Listed below are the surface energy and mean nearest-neighbour distance of 12 films with (10-10) faces. The values were calculated with SevenNet at the SevenNet-l3i5 level.

| crystal | crystal structure | film | surface energy (J/m²) | mean nearest-neighbour distance (Å) |
|---|---|---|---|---|
| Al(10-10) | hcp | 9.8 Å | 0.7 | 2.80 |
| Ti3CN2(10-10) | P-3m1 | 7.8 Å | 2.8 | 1.98 |
| Al5GaN6(10-10) | P31m | 14.1 Å | 2.2 | 1.87 |
| Mg3Cd3Te2SeS3(10-10) | P31m | 6.5 Å | 0.3 | 2.52 |
| CoCu(10-10) | P-3m1 | 4.3 Å | 1.8 | 2.42 |
| Nb2CN(10-10) | P-3m1 | 7.8 Å | 2.1 | 2.17 |
| RhBi(10-10) | NiAs type | 14.5 Å | 0.7 | 2.77 |
| ZrHfC2(10-10) | R-3m | 5.7 Å | 3.5 | 2.15 |
| AlNi(10-10) | R-3m | 7.1 Å | 1.5 | 2.42 |
| FePd(10-10) | R-3m | 4.7 Å | 1.3 | 2.44 |
| MgTe(10-10) | NiAs type | 18.1 Å | 0.3 | 2.96 |
| InAs(10-10) | wurtzite | 11.2 Å | 0.4 | 2.64 |

Crystals with a larger mean nearest-neighbour distance tend to show a lower surface energy. This tendency is not followed by Al(10-10) and Mg3Cd3Te2SeS3(10-10). Although the mean nearest-neighbour distance of Al(10-10) is larger (2.80 Å against 2.52 Å), its surface energy of 0.7 J/m² is higher than the 0.3 J/m² of Mg3Cd3Te2SeS3(10-10). A further exception was found for ZrHfC2(10-10) and Al5GaN6(10-10). The larger mean nearest-neighbour distance was obtained for ZrHfC2(10-10) (2.15 Å against 1.87 Å), yet its surface energy (3.5 J/m²) is higher than that of Al5GaN6(10-10) (2.2 J/m²). For the 3 crystals that contain carbon, the surface energy averages 2.8 J/m², against 1.0 J/m² for all other entries. A close match in mean nearest-neighbour distance between Nb2CN(10-10) (2.17 Å) and ZrHfC2(10-10) (2.15 Å) is not reflected in the surface energy, which amounts to 2.1 J/m² and 3.5 J/m², respectively.